### Table of density of states near the Fermi level, work function and surface energy for films with (001) faces

The density of states near the Fermi level, work function and surface energy of 8 films with (001) faces are tabulated below. I obtained them from calculations with PBEsol, carried out in GPAW 26.7.0.

| crystal | crystal structure | film | DOS within 0.2 eV of the Fermi level (states/eV per atom) | work function (eV) | surface energy (J/m²) |
|---|---|---|---|---|---|
| TiAl2(001) | Cmcm | 5.6 Å | 0.78 | 4.2 | 1.9 |
| Nb2W5(001) | C2/m | 10.5 Å | 0.86 | 4.0 | 3.7 |
| Ba2BiSb2(001) | Immm | 10.0 Å | 0.51 | 1.5 | 0.7 |
| CuAg(001) | P4/nmm | 7.2 Å | 0.31 | 4.4 | 1.1 |
| TiPt(001) | Pmma | 4.8 Å | 0.84 | 4.3 | 1.9 |
| Ag(001) | fcc | 16.2 Å | 0.26 | 4.4 | 1.1 |
| ScGe(001) | Cmcm | 9.3 Å | 0.49 | 3.8 | 1.4 |
| LiAg2(001) | P2/m | 6.9 Å | 0.34 | 4.1 | 0.9 |

Nb2W5(001) has the highest density of states near the Fermi level in the table, at 0.86 states/eV per atom, and Ag(001) the lowest density of states near the Fermi level, at 0.26 states/eV per atom. Density of states near the Fermi level and surface energy broadly move together. Most crystals with a higher density of states near the Fermi level also have a higher surface energy. I find that Ba2BiSb2(001) and CuAg(001) break the tendency. Ba2BiSb2(001) has the higher density of states near the Fermi level (0.51 states/eV per atom to 0.31 states/eV per atom), while its surface energy, 0.7 J/m², is lower than that of CuAg(001), 1.1 J/m². The 3 crystals that contain silver have a mean density of states near the Fermi level of 0.30 states/eV per atom. For the others the mean is 0.70 states/eV per atom.